Calculation record: density of states near the Fermi level and work function of films with (11-20) faces

Listed below are 8 films with (11-20) faces with their density of states near the Fermi level and work function, calculated in GPAW 26.7.0 at the LDA level. The crystal structures were relaxed beforehand with PBEsol.

| crystal | crystal structure | film | DOS within 0.2 eV of the Fermi level (states/eV per atom) | work function (eV) |
|---|---|---|---|---|
| WMoN(11-20) | R3m | 4.3 Å | 0.81 | 4.48 |
| PtTeSe(11-20) | P3m1 | 9.9 Å | 0.32 | 5.04 |
| Si3C(11-20) | R3m | 6.6 Å | 0.34 | 4.87 |
| PtTe(11-20) | R-3m | 4.0 Å | 0.67 | 4.71 |
| Si2GeC(11-20) | R3m | 6.7 Å | 0.31 | 4.64 |
| CoCuSn2(11-20) | P-3m1 | 6.0 Å | 0.72 | 4.43 |
| CuIr(11-20) | WC type | 4.0 Å | 1.15 | 4.81 |
| CaSi2(11-20) | CdI2 type | 15.5 Å | 0.26 | 4.12 |

The work function ranges from 4.12 eV for CaSi2(11-20) to 5.04 eV for PtTeSe(11-20). Within this table, knowing the density of states near the Fermi level of a crystal does not indicate its work function.